Values of volume per atom and density of states near the Fermi level were computed with r2SCAN+D3(BJ) in the unnamed code for 8 crystals that contain nitrogen. They are listed below.

```
crystal    structure  volume per atom (Å³)  DOS within 0.2 eV of the Fermi level (states/eV per atom)
WMoN2          P-6m2                 10.06                                                        0.5
VMoN2          P-6m2                  9.21                                                        0.5
TaMoN2         P-6m2                 10.35                                                        0.5
NbMoN2         P-6m2                 10.36                                                        0.4
W2N3        P6_3/mmc                 11.12                                                        0.4
Al3BSb2N2         Pm                 16.54                                                        0.2
Ga3BSb2N2         Pm                 16.81                                                        0.2
In3BSb2N2         Pm                 20.61                                                        0.2
```

With 20.61 Å³, In3BSb2N2 has the largest volume per atom in the table, while VMoN2 has the smallest, 9.21 Å³. There is a tendency for the volume per atom to be smaller in crystals whose density of states near the Fermi level is higher. The 3 crystals that contain boron have a mean volume per atom of 17.99 Å³. For the others, the mean is 10.22 Å³. In the series VMoN2 9.21 Å³, NbMoN2 10.36 Å³, TaMoN2 10.35 Å³, one element is replaced by the next one down its group, but the volume per atom does not change in one direction throughout.